The values in the table below are the Debye temperature, basal-plane phonon-limited electron mobility at 300 K and phonon-limited hole mobility at 300 K of 8 crystals that contain boron, calculated with PBEsol using Quantum ESPRESSO. For the mobility, the bands were fitted to HSE06 in VASP, and the electron–phonon couplings come from a GGA in Quantum ESPRESSO.

| crystal | structure | elastic Debye temperature (K) | basal-plane phonon-limited electron mobility at 300 K (cm²/(V s)) | hole mobility at 300 K (cm²/(V s)) |
|---|---|---|---|---|
| BPS4 | I-4 | 414 | 20.95 | 180.80 |
| GaBSbP | P3m1 | 442 | 177.09 | 1829.46 |
| AlB3N4 | P-4m2 | 1463 | 273.02 | 52.51 |
| AlBP2 | R3m | 690 | 392.82 | 275.05 |
| AlB2As3 | I-4m2 | 525 | 394.55 | 1549.01 |
| AlB2N3 | I-4m2 | 1361 | 492.57 | 80.53 |
| AlB2PN2 | I-4m2 | 1124 | 687.52 | 178.92 |
| Al2GaBN4 | I-42m | 922 | 746.20 | 51.85 |

The Debye temperature tends to move opposite to the phonon-limited hole mobility at 300 K, in the sense that crystals whose phonon-limited hole mobility at 300 K is higher mostly have a lower Debye temperature. An example that does not follow the pattern is AlB2As3, whose phonon-limited hole mobility at 300 K of 1549.01 cm²/(V s) exceeds the 180.80 cm²/(V s) of BPS4, while the Debye temperature of AlB2As3 (525 K) is higher than that of BPS4 (414 K). The mean Debye temperature is 1218 K for the 4 crystals that contain nitrogen and 518 K for all the others.